### Table of band gaps for crystals of space group P-3

The table holds calculated band gaps. It covers 10 crystals of space group P-3. The calculations used HSE06@PBE in GPAW. A relaxation with PBE preceded these calculations. Unlike the other columns, the mean atomic mass follows from the formula.

| crystal | mean atomic mass (u) | band gap (eV) |
|---|---|---|
| HfTl2As2S6 | 84 | 2.480 |
| Rb2SnF6 | 45 | 7.475 |
| Li2MgPbP2O8 | 31 | 6.449 |
| CaLi2MgP2O8 | 19 | 7.397 |
| K2Si2Pb2O7 | 51 | 4.306 |
| K2Sr2Si2O7 | 32 | 4.745 |
| K2O | 31 | 3.174 |
| SrLi2MgP2O8 | 23 | 7.525 |
| BaNa2MgP2O8 | 28 | 6.802 |
| BaLi2MgP2O8 | 26 | 7.520 |

The largest band gap belongs to SrLi2MgP2O8, at 7.525 eV. The smallest band gap belongs to HfTl2As2S6, at 2.480 eV. As a rule, the band gap is smaller where the mean atomic mass is higher. The rule is not strict. Not every pair fits. For Rb2SnF6 the mean atomic mass is 45 u and the band gap is 7.475 eV. For Li2MgPbP2O8 they are 31 u and 6.449 eV. The band gap of Rb2SnF6 is larger, although its mean atomic mass is higher. Split the table. The 5 crystals that contain phosphorus average 7.139 eV in band gap. The others average 4.436 eV. The band gap is not monotonic in CaLi2MgP2O8 7.397 eV, SrLi2MgP2O8 7.525 eV, BaLi2MgP2O8 7.520 eV, although only one element changes down the group.